The table holds 20 point defects in crystals that contain oxygen. It lists their outward shift of the neighbours, defect formation energy and maximum gap near the Fermi level. VASP was used to compute these with PBE.

\begin{tabular}{lrrrrr}
\hline
crystal & crystal structure & defect & mean outward shift of neighbours (Å) & defect formation energy (eV) & max. gap near the Fermi level (eV) \\
\hline
La5YO9 & P3m1 & La vacancy (site 5 of 5), cell of 44 atoms & 0.35 & 11.879 & 3.9 \\
ZnAl2O4 & spinel & Zn vacancy, cell of 27 atoms & 0.10 & 6.091 & 3.7 \\
AlGaO3 & Cm & O vacancy (site 3 of 6), cell of 29 atoms & -0.14 & 3.586 & 3.1 \\
AlGa3O6 & R3 & Ga-on-Al antisite, cell of 40 atoms & 0.06 & 3.043 & 2.9 \\
ZrHfSi2O8 & I-4m2 & O vacancy (site 1 of 2), cell of 35 atoms & -0.21 & 5.656 & 2.9 \\
HfO2 & P4\_2/nmc & O vacancy, cell of 23 atoms & -0.07 & 0.887 & 2.7 \\
LaYO3 & Cm & O vacancy (site 1 of 3), +4.5\% biaxial strain in the (10-10) plane, cell of 29 atoms & 0.08 & 6.336 & 2.7 \\
SiGeO4 & P2\_1/c & Ge-on-Si antisite, cell of 36 atoms & 0.07 & 3.102 & 2.6 \\
LuYTa2O8 & P2 & Ta vacancy (site 2 of 2), cell of 23 atoms & 0.38 & 15.014 & 2.5 \\
HfTiO4 & Pmn2\_1 & Hf vacancy, cell of 23 atoms & 0.34 & 16.689 & 2.4 \\
BaTiO3 & P4mm & Ti vacancy, cell of 29 atoms & 0.23 & 13.819 & 2.4 \\
Mg2GeSnO6 & R3 & Sn vacancy, cell of 39 atoms & 0.20 & 9.819 & 2.2 \\
TaInO4 & P2/c & O vacancy (next to 1 Ta), cell of 23 atoms & 0.25 & 4.598 & 2.0 \\
MgCdSn2O6 & R3 & Cd vacancy, cell of 39 atoms & 0.09 & 5.360 & 1.7 \\
MgZnSn2O6 & R3 & O vacancy (site 1 of 2), cell of 39 atoms & 0.04 & 3.679 & 1.4 \\
MgZn3O4 & Amm2 & Mg vacancy, cell of 31 atoms & 0.26 & 7.835 & 1.4 \\
Li2VAlO4 & P2/m & Li-on-Al antisite, cell of 32 atoms & 0.14 & 0.848 & 1.4 \\
Mg3Zn4O7 & R3m & Mg-on-Zn antisite (site 4 of 4), cell of 42 atoms & -0.02 & -2.437 & 1.3 \\
CdSnO3 & C2/m & Sn vacancy, cell of 29 atoms & 0.21 & 9.959 & 0.5 \\
Rb3K3Au2O2 & P-4m2 & K-on-Rb antisite (site 1 of 2), cell of 30 atoms & -0.08 & -0.083 & 0.2 \\
\hline
\end{tabular}

The outward shift of the neighbours ranges from -0.21 Å to 0.38 Å. The low end is the O vacancy in ZrHfSi2O8. The high end is the Ta vacancy in LuYTa2O8. Crystals with a larger outward shift of the neighbours mostly have a higher defect formation energy as well. This is a tendency, not a strict rule. An exception: the Li-on-Al antisite in Li2VAlO4 has an outward shift of the neighbours of 0.14 Å, above the -0.21 Å of the O vacancy in ZrHfSi2O8. Its defect formation energy, 0.848 eV, is lower than the 5.656 eV of the O vacancy in ZrHfSi2O8. Another exception follows from the O vacancy in TaInO4 and the O vacancy in LaYO3. For the O vacancy in TaInO4, the outward shift of the neighbours is 0.25 Å. For the O vacancy in LaYO3, it is 0.08 Å. So the O vacancy in TaInO4 has the larger outward shift of the neighbours. The defect formation energy of the O vacancy in TaInO4, however, is lower: 4.598 eV against 6.336 eV. The mean outward shift of the neighbours is 0.27 Å for the 3 crystals that contain yttrium. It is 0.09 Å for the others.

All defects here carry no charge. The energies refer to exchange of atoms with the pure elements.